### Band gaps of crystals of space group P3m1

We run mBJ calculations in VASP 6.6.1 on 11 crystals of space group P3m1 and collect their band gaps in the table below. We take the crystal structures as relaxed beforehand with PBEsol, and compute everything here on top of them. The mean atomic mass in the table doesn't come from the calculations. We get it straight from the formula.

| crystal | band gap (eV) | mean atomic mass (u) |
|---|---|---|
| ZnHgSeS | 1.047 | 94.25 |
| AlIn3N4 | 1.255 | 53.43 |
| MgZnCdS3 | 2.201 | 49.71 |
| Mg3Cd5O8 | 1.587 | 47.68 |
| MgZnHgS3 | 2.010 | 64.41 |
| ScGa2InO6 | 4.083 | 39.52 |
| GaInN2 | 1.437 | 53.14 |
| AlBPN | 2.302 | 20.69 |
| YAlIn2N4 | 1.873 | 50.19 |
| Cd2TeSe | 1.410 | 107.85 |
| ScGaN2 | 3.530 | 35.67 |

ScGa2InO6 has the largest band gap in the table, 4.083 eV, and ZnHgSeS has the smallest, 1.047 eV. When the mean atomic mass goes up, the band gap mostly goes down. One exception shows up with MgZnHgS3 and Mg3Cd5O8: MgZnHgS3 has the higher mean atomic mass (64.41 u against 47.68 u), and still its band gap is larger, 2.010 eV against 1.587 eV. The same thing happens with ScGa2InO6 and AlBPN. Going from AlBPN to ScGa2InO6, the mean atomic mass rises from 20.69 u to 39.52 u, and still the band gap of ScGa2InO6, at 4.083 eV, is larger than the 2.302 eV of AlBPN. We get a mean band gap of 3.017 eV for the 3 crystals that contain gallium and 1.711 eV for all the others.